Below you'll find maximum atomic spin moments for 13 crystals that contain fluorine. These are calculated values. I used VASP with r2SCAN. All crystal structures come from an earlier relaxation with PBE+U. The mean atomic mass column comes straight from the formula, not from the calculations.

| crystal | structure | max. spin moment of an atom (μB) | mean atomic mass (u) |
|---|---|---|---|
| AlNiCuF6 | P321 | 1.71 | 29.2 |
| Sr3V2O5F2 | I4/mmm | 1.70 | 40.2 |
| Na6TiMn2F18 | P-3m1 | 2.82 | 23.6 |
| CrSnO2F2 | C2/c | 2.83 | 40.1 |
| MnTl4F7 | I-4m2 | 3.78 | 83.8 |
| K4Mn3CdF12 | Cmmm | 4.62 | 33.1 |
| KNa3Mn4F12 | Pm | 4.60 | 27.8 |
| Cr4Co3O6F6 | I-43m | 3.02 | 31.3 |
| RbCr4F13 | I-4 | 2.86 | 30.0 |
| VHgF6 | P4_2/mcm | 0.96 | 45.7 |
| V5FeO9F3 | Amm2 | 4.11 | 28.4 |
| LiMnF5 | C2/c | 2.77 | 22.4 |
| MnAgRhF6 | P4_2nm | 4.60 | 42.2 |

Of all these crystals, K4Mn3CdF12 has the largest maximum atomic spin moment and VHgF6 the smallest. The values are 4.62 μB and 0.96 μB. Maximum atomic spin moment and mean atomic mass don't seem related here. Neither one tells you much about the other.